**Minimum direct gap and volume per atom of crystals of space group P2/m**

This memo reports minimum direct gap and volume per atom for 8 crystals of space group P2/m. All values come from PBEsol calculations in VASP.

| crystal | minimum direct gap (eV) | volume per atom (Å³) |
|---|---|---|
| La4Se3O3 | 0.3 | 22.487 |
| GaIn3Cu4O8 | 0.4 | 12.982 |
| Y4S3O3 | 0.7 | 18.119 |
| Mg2ZnCd3O6 | 0.7 | 11.818 |
| LiCu7O4 | 0.8 | 12.524 |
| Mg4ZnSnO6 | 1.3 | 10.579 |
| HfSi3O8 | 1.8 | 8.940 |
| Hf3GeO8 | 2.5 | 11.625 |

Hf3GeO8 tops the table in minimum direct gap with 2.5 eV. La4Se3O3 sits at the bottom with 0.3 eV. A larger minimum direct gap usually goes with a smaller volume per atom in this set. The trend fails for Y4S3O3 against GaIn3Cu4O8: Y4S3O3 leads in minimum direct gap (0.7 eV against 0.4 eV), but its volume per atom is larger (18.119 Å³ against 12.982 Å³).